Mean nearest-neighbour distance, surface energy and minimum direct gap for a set of films that contain gallium

For 6 films that contain gallium, the mean nearest-neighbour distance, surface energy and minimum direct gap were calculated with WC, using SIESTA, and are given below.

```
crystal         crystal structure   film  mean nearest-neighbour distance (Å)  surface energy (J/m²)  minimum direct gap (eV)
GaIn2P3(100)                I-4m2  8.1 Å                               2.4580                   0.73                      1.4
GaAs(110)             zinc blende  8.0 Å                               2.4572                   0.70                      1.3
GaInAsP(11-20)                R3m  4.0 Å                               2.4105                   0.50                      1.9
GaCuSe2(110)                I-42d  7.9 Å                               2.3896                   0.46                      1.2
GaBi(110)             zinc blende  4.6 Å                               2.7318                   0.37                      1.1
Ga2Se3(0001)                 R-3c  8.8 Å                               2.5801                  −0.01                      0.7
```

In most cases, a larger minimum direct gap went with a higher surface energy. One counterexample was GaInAsP(11-20), whose minimum direct gap of 1.9 eV was larger than that of GaIn2P3(100), at 1.4 eV. Its surface energy, 0.50 J/m², was nevertheless lower than the 0.73 J/m² found for GaIn2P3(100). No crystal in the table had a minimum direct gap above that of GaInAsP(11-20), which was 1.9 eV, or below that of Ga2Se3(0001), which was 0.7 eV.